# Band gap and maximum atomic spin moment of crystals of three elements

The band gap and maximum atomic spin moment given here for 9 crystals of three elements come from PBEsol+U calculations in VASP. The structures used here are those relaxed with r2SCAN. The formula, not the calculation, gives the mean atomic mass.

<table>
<tr><th>crystal</th><th>band gap (eV)</th><th>max. spin moment of an atom (μB)</th><th>mean atomic mass (u)</th></tr>
<tr><td>RbFeF4 (P4/mmm)</td><td>3.39</td><td>4.387</td><td>36.22</td></tr>
<tr><td>MnTlF3 (cubic perovskite)</td><td>3.28</td><td>4.644</td><td>63.26</td></tr>
<tr><td>TiCoO3 (R-3)</td><td>2.56</td><td>2.734</td><td>30.96</td></tr>
<tr><td>BiFeO3 (R3c)</td><td>2.44</td><td>4.268</td><td>62.56</td></tr>
<tr><td>K2MnS2 (Ibam)</td><td>1.99</td><td>4.492</td><td>39.45</td></tr>
<tr><td>CrCuS2 (R3m)</td><td>0.46</td><td>3.144</td><td>44.92</td></tr>
<tr><td>La2MoO2 (I4/mmm)</td><td>0.00</td><td>3.841</td><td>81.15</td></tr>
<tr><td>V2WO6 (P4_2/mnm)</td><td>0.00</td><td>1.855</td><td>42.41</td></tr>
<tr><td>Ti3WO8 (Immm)</td><td>0.00</td><td>0.821</td><td>37.95</td></tr>
</table>

Of these crystals, MnTlF3 has the largest maximum atomic spin moment, at 4.644 μB, and Ti3WO8 the smallest maximum atomic spin moment, at 0.821 μB. As a rule, the maximum atomic spin moment is larger where the band gap is larger.

TiCoO3 and K2MnS2 run against the tendency. TiCoO3 has the larger band gap, 2.56 eV against 1.99 eV, yet the smaller maximum atomic spin moment, 2.734 μB against 4.492 μB. Of the crystals, 5 contain oxygen. Their mean maximum atomic spin moment is 2.704 μB, against 4.167 μB for the rest.